The table lists the calculated surface energy and mean nearest-neighbour distance of 13 films with (11-20) faces. All values were obtained with MACE-MPA-0 in MACE.

| crystal | crystal structure | film | surface energy (J/m²) | mean nearest-neighbour distance (Å) |
|---|---|---|---|---|
| AlInAs2(11-20) | R3m | 8.4 Å | 0.49 | 2.51 |
| AlNi(11-20) | P3m1 | 5.4 Å | 1.54 | 2.36 |
| GaIn2As3(11-20) | P3m1 | 6.3 Å | 0.48 | 2.56 |
| Cd2HgSeS2(11-20) | P3m1 | 6.4 Å | 0.27 | 2.56 |
| Zn4CdS5(11-20) | R3m | 3.8 Å | 0.27 | 2.30 |
| ZrTa2C3(11-20) | P-3m1 | 9.6 Å | 2.88 | 2.17 |
| Sn3TeSeS(11-20) | P3m1 | 8.5 Å | 0.12 | 2.76 |
| BaTiNi2Sb2(11-20) | R3m | 4.3 Å | 0.88 | 2.50 |
| In2Ni2Au(11-20) | P3m1 | 4.3 Å | 0.84 | 2.58 |
| MoP(11-20) | WC type | 8.0 Å | 2.27 | 2.40 |
| CdHg2Te2Se(11-20) | P3m1 | 9.2 Å | 0.11 | 2.74 |
| SbAs(11-20) | R3m | 6.1 Å | 0.50 | 2.62 |
| NaBiS2(11-20) | R-3m | 12.0 Å | 0.40 | 2.69 |

In general, a higher surface energy is accompanied by a smaller mean nearest-neighbour distance. An exception to this trend is In2Ni2Au(11-20): its surface energy is higher than that of Zn4CdS5(11-20) (0.84 J/m² vs 0.27 J/m²), yet its mean nearest-neighbour distance is larger (2.58 Å vs 2.30 Å). The mean nearest-neighbour distance ranges from 2.17 Å for ZrTa2C3(11-20) to 2.76 Å for Sn3TeSeS(11-20).